This page collects 12 films with (010) faces that contain molybdenum together with their surface energy and work function, which we calculated with PBEsol using Quantum ESPRESSO.

| crystal | crystal structure | film | surface energy (J/m²) | work function (eV) |
|---|---|---|---|---|
| Zr3MoC4(010) | C2/m | 8.1 Å | 3.041 | 3.4 |
| TiMo3N2(010) | Imm2 | 4.2 Å | 2.120 | 4.0 |
| TiCo2MoSi2(010) | Pmc2_1 | 20.6 Å | 3.169 | 4.1 |
| WMo3Si8(010) | Immm | 3.9 Å | 2.611 | 4.5 |
| W3Mo2Si10(010) | Fmmm | 7.8 Å | 2.690 | 4.5 |
| NbMo(010) | Cmmm | 13.6 Å | 2.725 | 4.6 |
| TiNbMo2(010) | Imm2 | 6.6 Å | 2.756 | 4.6 |
| NbWMo(010) | Fmm2 | 9.0 Å | 3.044 | 4.7 |
| TaWMo(010) | Amm2 | 9.0 Å | 3.198 | 4.7 |
| W2Mo3(010) | Fmmm | 8.9 Å | 3.321 | 4.8 |
| WMo4(010) | Fmmm | 6.7 Å | 3.263 | 4.8 |
| WMo2(010) | Fmmm | 6.7 Å | 3.350 | 4.9 |

As a rule of thumb for this table, a higher surface energy goes along with a larger work function, though not in every case. The tendency does not hold for Zr3MoC4(010) and WMo3Si8(010). Although the surface energy of Zr3MoC4(010) is higher (3.041 J/m² against 2.611 J/m²), its work function is smaller than that of WMo3Si8(010) (3.4 eV against 4.5 eV). TiCo2MoSi2(010) and NbMo(010) also go against the tendency. The surface energy of TiCo2MoSi2(010) is higher at 3.169 J/m², compared with 2.725 J/m² for NbMo(010), but its work function is smaller, 4.1 eV against 4.6 eV. WMo2(010) shows the highest surface energy in this set, 3.350 J/m², and TiMo3N2(010) the lowest, 2.120 J/m². Averaged over the 3 crystals that contain titanium, the surface energy is 2.682 J/m², compared with 3.027 J/m² for the rest. Although the surface energy of Zr3MoC4(010) (3.041 J/m²) is almost equal to that of NbWMo(010) (3.044 J/m²), the two crystals differ markedly in work function: 3.4 eV against 4.7 eV.